**The maximum atomic spin moment, formation energy and density of crystals that contain tungsten**

The table lists the maximum atomic spin moment, formation energy and density of 14 crystals that contain tungsten, calculated with PBEsol in VASP. The column of mean atomic mass is derived from the formula rather than calculated.

| crystal | max. spin moment of an atom (μB) | formation energy (eV/atom) | mean atomic mass (u) | density (g/cm³) |
|---|---|---|---|---|
| FeW3 (Fm-3m) | 1.8 | 0.16 | 151.8 | 17.3 |
| Fe3RuW2 (Ama2) | 1.2 | 0.01 | 106.0 | 14.1 |
| TiCo8W3 (P3m1) | 0.1 | −0.11 | 89.2 | 12.8 |
| TiTa2Co8W (P3m1) | 0.4 | −0.22 | 88.8 | 12.4 |
| VW4N5 (I4/m) | 1.7 | −0.30 | 85.6 | 14.3 |
| CrWPO (P4/nmm) | 2.8 | −0.72 | 70.7 | 7.4 |
| CrWN2 (P-62m) | 1.5 | −0.57 | 66.0 | 12.0 |
| ZrHfWMoO8 (P2) | 2.1 | −2.59 | 56.5 | 7.0 |
| Sr2FeWO6 (Fm-3m) | 3.7 | −2.47 | 51.1 | 6.9 |
| MnWO4 (Cmmm) | 3.7 | −1.96 | 50.5 | 7.8 |
| WMo3O8 (R-3) | 1.8 | −1.75 | 50.0 | 8.1 |
| HfTiVWO8 (P2) | 1.8 | −2.74 | 49.1 | 6.7 |
| Mn3WO6 (R-3) | 4.4 | −1.68 | 44.5 | 6.4 |
| K2CuWF6 (Fm-3m) | 2.3 | −2.04 | 44.0 | 4.9 |

On the whole, the density falls as the maximum atomic spin moment rises, though not in every case. An exception is FeW3: its maximum atomic spin moment is larger than that of TiTa2Co8W (1.8 μB against 0.4 μB), yet its density is higher (17.3 g/cm³ against 12.4 g/cm³).

The 3 crystals that contain titanium have a mean maximum atomic spin moment of 0.8 μB, the others one of 2.5 μB. No crystal in the table exceeds the maximum atomic spin moment of Mn3WO6 (4.4 μB), and none falls below that of TiCo8W3 (0.1 μB).

Calculations of this kind do not show whether all of these crystals can be made, and some exist only on paper.